Here are 14 crystals with the zinc-blende structure, with their cohesive energies as calculated with AFQMC using the unnamed code with VASP 6.6.1. These values rest on structures that had already been relaxed with a different method, r2SCAN. The mean atomic mass is not a result of the calculations. It follows directly from the chemical formula.

```
crystal  cohesive energy (eV/atom)  mean atomic mass (u)
AlP                            4.3                    29
MgSe                           3.6                    52
BAs                            4.6                    43
AlAs                           3.9                    51
BP                             5.3                    21
AlSb                           3.5                    74
GaN                            4.6                    42
CaSe                           4.2                    60
GaSb                           3.1                    96
AlN                            5.8                    20
GaP                            3.8                    50
ZnTe                           2.5                    96
GaAs                           3.4                    72
InP                            3.4                    73
```

AlN tops the list for cohesive energy with 5.8 eV/atom, while ZnTe comes last with 2.5 eV/atom. By and large, the higher the mean atomic mass, the lower the cohesive energy. The tendency has exceptions, among them CaSe and GaP. Although the mean atomic mass of CaSe is higher, at 60 u against 50 u, its cohesive energy is higher: 4.2 eV/atom against 3.8 eV/atom. Consider BAs 4.6 eV/atom, AlAs 3.9 eV/atom, GaAs 3.4 eV/atom. Each step replaces one element by the one below it in the periodic table, and each step lowers the cohesive energy.